# Table of mean nearest-neighbour distance, effective electron mass and minimum direct gap for crystals that contain copper

The table below lists the mean nearest-neighbour distance, effective electron mass and minimum direct gap of 13 crystals that contain copper. All values were calculated with LDA in GPAW.

| crystal | structure | mean nearest-neighbour distance (Å) | electron mass (mₑ) | minimum direct gap (eV) |
|---|---|---|---|---|
| AlGaCu2O4 | P-3m1 | 1.8586 | 0.556 | 2.22 |
| Cu2Se | Pn-3m | 2.2007 | 0.242 | 1.68 |
| Mg2AlCuTe4 | I-42m | 2.6053 | 0.140 | 1.49 |
| ScCuS2 | P3m1 | 2.2995 | 0.622 | 1.44 |
| BaCuSF | P4/nmm | 2.4689 | 0.482 | 1.44 |
| Cu2S | Pn-3m | 2.0878 | 0.193 | 1.32 |
| BaCuSeF | P4/nmm | 2.5282 | 0.415 | 1.29 |
| ScGaCu2S4 | I-42m | 2.2825 | 0.781 | 1.14 |
| RbCuPb2Cl6 | P4/mmm | 2.8724 | 0.429 | 1.01 |
| GaCu2BSe4 | I-4 | 2.1813 | 0.108 | 1.00 |
| CuBiPCl | P3m1 | 2.5500 | 0.270 | 1.00 |
| BaCuTeF | P4/nmm | 2.6082 | 0.318 | 0.77 |
| Cu3AgO2 | Cmce | 1.8527 | 0.803 | 0.48 |

In these data the effective electron mass does not follow the mean nearest-neighbour distance in any evident way. In the effective electron mass column, the top value is found for Cu3AgO2 and the bottom value for GaCu2BSe4, 0.803 mₑ and 0.108 mₑ respectively. Not all of the crystals here are known to be makeable. Some exist only on paper, and the calculations do not settle the question.